**Crystals of four elements: minimum direct gap, effective electron mass and effective hole mass from calculation**

Using SIESTA, the minimum direct gap, effective electron mass and effective hole mass of the 16 crystals of four elements collected in this table were computed with PW91. The geometries used here come from an earlier relaxation with PBEsol.

```
crystal      structure  minimum direct gap (eV)  electron mass (mₑ)  hole mass (mₑ)
GaTlTeSe          Fmmm                    0.343               0.533            0.38
B5SbAs2P2        I-4m2                    0.401               0.347            0.26
MgCdSnO3          P3m1                    0.740               0.327            1.44
AlB2PN2           P3m1                    1.419               0.533            0.38
SiGe2SnO8         Imm2                    1.564               0.247            1.38
Li2NbBiO6          R-3                    1.655               0.722            2.15
Mg2Zn3Se2S3        R3m                    2.145               0.177            0.44
Li2LuBiS4         C2/m                    2.429               0.380            0.83
HfSnPb2O6       P4/mmm                    2.470               0.294            1.68
Hf2SiSnO8           Pm                    2.646               0.433            1.88
HfSiSn2O8         P3m1                    2.733               0.710            2.88
ZrSiSn2O8         P3m1                    2.762               0.689            3.02
Li2TaNbO6          R-3                    2.961               0.606            1.73
Sr2TiSnO6         P4/m                    3.139               0.451            1.11
Li2NbSbO6          R-3                    3.160               0.699            2.23
TaNbAl2O8           Cm                    3.826               1.422            2.71
```

With 3.02 mₑ, ZrSiSn2O8 shows the largest effective hole mass in the table, while the smallest effective hole mass, 0.26 mₑ, belongs to B5SbAs2P2. In most cases, a larger minimum direct gap goes together with a larger effective hole mass.

An exception is Sr2TiSnO6: its minimum direct gap (3.139 eV) is larger than that of Li2NbBiO6 (1.655 eV), yet its effective hole mass, 1.11 mₑ, is smaller than that of Li2NbBiO6 (2.15 mₑ). Despite nearly equal minimum direct gap (3.139 eV for Sr2TiSnO6, 3.160 eV for Li2NbSbO6), these two crystals differ clearly in effective hole mass (1.11 mₑ and 2.23 mₑ). Splitting the table into the 11 crystals that contain oxygen and the rest gives mean values of effective hole mass of 2.02 mₑ and 0.46 mₑ, respectively.